Listed below are 14 sheets that contain tellurium with their band gap, electron affinity and ionisation energy, all calculated with HSE06 using VASP. The geometries used here come from an earlier relaxation with r2SCAN.

```
crystal        band gap (eV)  electron affinity (eV)  ionisation energy (eV)
In2PbTe4                 0.3                    5.20                    5.54
Bi5SbTe2Se7              1.2                    4.88                    6.11
GaBi2SbTe6               0.8                    4.65                    5.43
BiAs5Te7Se2              0.9                    4.42                    5.31
Bi2Sb4Te9                1.1                    4.36                    5.44
BiSbTe2S                 1.2                    4.35                    5.54
Pb3Bi2Sb4Te12            1.2                    4.32                    5.55
Pt2SnTe6                 0.9                    4.26                    5.11
Pt3Te4S2                 0.9                    4.16                    5.03
Pt2SnTe2Se2S2            1.9                    4.15                    6.08
Pt2SnTe4S2               1.6                    4.12                    5.73
GaIn3Te4                 2.0                    3.81                    5.80
Mo2TeSe3                 1.8                    3.75                    5.58
WTe2                     1.4                    3.60                    5.03
```

The electron affinity tends to fall as the band gap rises across the table. Bi5SbTe2Se7 and Pt2SnTe6 are one exception to this tendency: Bi5SbTe2Se7 has the larger band gap (1.2 eV against 0.9 eV), yet its electron affinity is larger (4.88 eV against 4.26 eV). The largest band gap in the table belongs to GaIn3Te4, at 2.0 eV, and the smallest to In2PbTe4, at 0.3 eV.